## Calculated effective electron mass and band gap for crystals that contain lead

The table lists effective electron mass and band gap for 8 crystals that contain lead, calculated with LDA in GPAW. The input structures are PBE relaxed structures. Mean atomic mass is taken from the formula alone.

```
crystal                    mean atomic mass (u)  electron mass (mₑ)  band gap (eV)
Cs2Pb2Br3Cl3 (Amm2)                       102.6                0.24            1.8
ZnPb2Cl6 (I4/mmm)                          76.9                0.52            1.7
Cd2PbSe2S (I-4m2)                         103.7                0.24            0.8
Pb2SeS (Fd-3m)                            131.4                0.13            0.4
HfPbO3 (cubic perovskite)                  86.7                0.27            2.3
SnPbCl4 (R-3m)                             78.0                0.52            2.8
MgMoPb2O6 (I4/m)                           63.1                0.97            1.4
Pb2SeS (Imma)                             131.4                0.16            0.3
```

Effective electron mass spans from 0.13 mₑ for Pb2SeS (Fd-3m) to 0.97 mₑ for MgMoPb2O6. Effective electron mass tends to be smaller where mean atomic mass is higher. The 3 crystals that contain sulfur have a mean effective electron mass of 0.18 mₑ, the rest 0.50 mₑ.

Measured band gaps are usually larger than those from LDA.